Computed density and volume per atom for crystals of space group P4/mmm

Here we look at 15 crystals of space group P4/mmm. For each one, the density and volume per atom were computed with PBEsol, using VASP 6.6.1, and the results are collected in the table.

| crystal | density (g/cm³) | volume per atom (Å³) |
|---|---|---|
| TlAu | 15.15 | 21.99 |
| SrZrO3 | 5.28 | 14.26 |
| LuHf | 12.29 | 23.87 |
| CaScBr5 | 4.50 | 25.55 |
| LuPbBr5 | 6.82 | 27.19 |
| BaPd2As2 | 7.84 | 21.18 |
| LaMg2Si2 | 3.83 | 21.12 |
| LaBi | 9.35 | 30.91 |
| Y2HgSe4 | 6.78 | 24.31 |
| LaYF6 | 6.36 | 11.16 |
| SrHfBr6 | 6.06 | 25.53 |
| Na3Cl | 1.50 | 28.83 |
| BeI2 | 4.26 | 34.18 |
| Ti3Al5 | 3.70 | 15.64 |
| LaBi2ClO4 | 7.79 | 17.50 |

Of all the crystals listed, BeI2 has the largest volume per atom and LaYF6 the smallest volume per atom, with 34.18 Å³ and 11.16 Å³. If you look for a link between volume per atom and density here, you will not find a clear one. We can write the density as the mean atomic mass divided by the volume per atom. For a mass in u and a volume in Å³, the factor 1.6605 turns this into g/cm³. Compare LuHf and Y2HgSe4. Their volume per atom is almost identical (23.87 Å³ and 24.31 Å³), while their density differs clearly (12.29 g/cm³ and 6.78 g/cm³).